**Point defects in crystals that contain germanium and their maximum shift of a host atom, defect formation energy and outward shift of the neighbours**

Each row is one of 18 point defects in crystals that contain germanium. The columns give the maximum shift of a host atom, defect formation energy and outward shift of the neighbours. These were calculated in UPET 0.3.1 with PET-OMat-S.

```
crystal     crystal structure                                                                                        defect  max. shift of a host atom (Å)  defect formation energy (eV)  mean outward shift of neighbours (Å)
SiGe5                      Cm  Si-on-Ge antisite (site 3 of 5), +1.5% biaxial strain in the (11-20) plane, cell of 24 atoms                          0.048                           0.0                                -0.040
Si6Ge3C                    Cm                                                    Si vacancy (site 5 of 6), cell of 29 atoms                          0.543                           2.4                                -0.309
Cr6CdGe                  Pm-3                                                           Ge-on-Cd antisite, cell of 32 atoms                          0.084                          -2.6                                -0.084
Si3Ge3SnC                 R3m                                                            Si-on-C antisite, cell of 32 atoms                          0.368                          -0.8                                 0.368
Hf2SiGeO8                 I-4                                             Si-on-Hf antisite (site 2 of 2), cell of 24 atoms                          0.335                           6.8                                -0.035
MnCo2Ge               Heusler                                                                  Ge vacancy, cell of 31 atoms                          0.047                           3.1                                -0.003
TiVSi2Ge2                F222                                                                  Ge vacancy, cell of 35 atoms                          0.222                           1.2                                -0.057
Si11Ge5                    Pm                                                   Si vacancy (site 1 of 11), cell of 31 atoms                          0.329                           2.5                                -0.168
Si8GeC3                  P3m1                                                    Si vacancy (site 6 of 8), cell of 35 atoms                          0.394                          -1.4                                 0.068
Mg4SiGe                  R-3m                 Ge-on-Si antisite, +1.6% biaxial strain in the (0001) plane, cell of 24 atoms                          0.010                          -0.4                                 0.009
HfGe2SnO8                C222                                                           Sn-on-Ge antisite, cell of 36 atoms                          0.179                          -0.2                                 0.113
MgZnGeO4           I2_12_12_1                                                                  Ge vacancy, cell of 27 atoms                          0.392                          11.2                                 0.195
Si3GePb3C5               P3m1                                                    Pb vacancy (site 1 of 3), cell of 35 atoms                          0.072                           4.2                                 0.056
Si3Ge2C                  P3m1                                              C-on-Ge antisite (site 1 of 2), cell of 24 atoms                          0.334                           0.4                                -0.324
SiGe3Sn2                 P3m1                                                   Si vacancy (next to 4 Sn), cell of 35 atoms                          0.525                           1.3                                -0.374
SiGe13                    R3m                                                   Ge vacancy (site 4 of 13), cell of 41 atoms                          0.289                           2.4                                -0.272
ZnCu2GeS4               I-42m                                                                  Ge vacancy, cell of 31 atoms                          0.214                           3.1                                -0.082
Si8Ge3Sn                 P3m1                                                    Si vacancy (site 5 of 8), cell of 35 atoms                          0.286                           2.7                                -0.209
```

The maximum shift of a host atom varies without a clear pattern as the defect formation energy changes.